## Crystals of space group Pnma: band gaps

I calculated the band gaps of 8 crystals of space group Pnma with LAK, using VASP, and collected the results in the following table. Before these calculations, all structures had been relaxed with PBEsol. The mean atomic mass in the table was not a result of the calculations but followed directly from the formula of each crystal.

| crystal | mean atomic mass (u) | band gap (eV) |
|---|---|---|
| CaH2 | 14.03 | 3.73 |
| SrH2 | 29.88 | 3.78 |
| VCoSi | 45.99 | 0.00 |
| BaH2 | 46.45 | 3.34 |
| CdSnO3 | 55.82 | 1.97 |
| MnAs | 64.93 | 0.00 |
| NiGe | 65.66 | 0.00 |
| HfIn | 146.66 | 0.00 |

Along the series CaH2 3.73 eV, SrH2 3.78 eV, BaH2 3.34 eV, in which one element moved down its group, the band gap did not follow a single direction. Crystals with a larger band gap tended to have a lower mean atomic mass. This did not hold for CdSnO3 and VCoSi. The band gap of CdSnO3 was larger, 1.97 eV against 0.00 eV, yet its mean atomic mass was higher, 55.82 u against 45.99 u. For the 3 crystals that contain hydrogen, the mean band gap came to 3.62 eV, compared with 0.39 eV for all the others.